For 7 crystals of space group C2/m, the shear modulus and transverse speed of sound were obtained from MACE-MPA-0 calculations carried out in MACE, and the results are compiled below.

\begin{tabular}{lrr}
\hline
crystal & shear modulus (GPa) & transverse speed of sound (km/s) \\
\hline
TlAg3Se2 & 8.7 & 1.07 \\
CuAu5Sn6 & 16.6 & 1.26 \\
CdSnO3 & 25.6 & 2.00 \\
Li3GaIn2O6 & 50.6 & 3.06 \\
Y2Si2O7 & 57.6 & 3.85 \\
AlB5O & 83.0 & 5.56 \\
Mg3Zn2O5 & 88.3 & 4.27 \\
\hline
\end{tabular}

A higher shear modulus is generally accompanied by a higher transverse speed of sound, although the trend is not strict. An exception is provided by Mg3Zn2O5 and AlB5O: Mg3Zn2O5 has the higher shear modulus (88.3 GPa against 83.0 GPa), yet its transverse speed of sound is lower (4.27 km/s against 5.56 km/s).